Point defects in crystals that contain tellurium: defect formation energy, maximum shift of a host atom and outward shift of the neighbours

Listed here are 9 point defects in crystals that contain tellurium with their defect formation energy, maximum shift of a host atom and outward shift of the neighbours, calculated at the PET-OMAD-S level using UPET 0.3.1.

| crystal | crystal structure | defect | defect formation energy (eV) | max. shift of a host atom (Å) | mean outward shift of neighbours (Å) |
|---|---|---|---|---|---|
| BiSbTe3 | – | Bi-on-Sb antisite, sheet, cell of 20 atoms | −0.27 | 0.075 | 0.05 |
| CdSn2Te3 | P-3m1 | Te-on-Cd antisite, cell of 24 atoms | 0.96 | 0.110 | 0.11 |
| Sn3Pb3Te2SeS3 | Cm | S vacancy (site 2 of 2), cell of 35 atoms | 1.85 | 0.134 | −0.07 |
| Ge2TeSe | Cm | Se-on-Te antisite (site 1 of 3), cell of 36 atoms | −0.29 | 0.135 | −0.07 |
| Zn3CdHg3Te7 | R3m | Hg-on-Zn antisite (site 1 of 3), cell of 42 atoms | 0.45 | 0.156 | 0.14 |
| WTe2 | – | W vacancy, sheet, cell of 35 atoms | 1.91 | 0.276 | −0.06 |
| Cd3TeSeS | P3m1 | Cd vacancy (next to 3 S and 1 Se), cell of 23 atoms | 3.08 | 0.276 | −0.09 |
| MgZnTe2 | P3m1 | Te-on-Zn antisite, cell of 36 atoms | 2.38 | 0.404 | 0.29 |
| ZnHgTeS | P3m1 | Te vacancy, cell of 35 atoms | 1.93 | 2.876 | −0.48 |

The defect formation energy ranges from −0.29 eV for the Se-on-Te antisite in Ge2TeSe to 3.08 eV for the Cd vacancy in Cd3TeSeS. Crystals with a larger maximum shift of a host atom mostly have a higher defect formation energy as well. The Se-on-Te antisite in Ge2TeSe does not fit this tendency: its maximum shift of a host atom is larger than that of the Te-on-Cd antisite in CdSn2Te3 (0.135 Å against 0.110 Å), yet its defect formation energy is lower (−0.29 eV against 0.96 eV). With a maximum shift of a host atom of 0.134 Å, the S vacancy in Sn3Pb3Te2SeS3 is close to the Se-on-Te antisite in Ge2TeSe at 0.135 Å. Their defect formation energies, 1.85 eV and −0.29 eV, are clearly different. The mean defect formation energy is 2.29 eV for the 3 crystals that contain sulfur and 0.86 eV for the others.

I treat the defects as neutral and give their energies for exchange of atoms with the pure elements.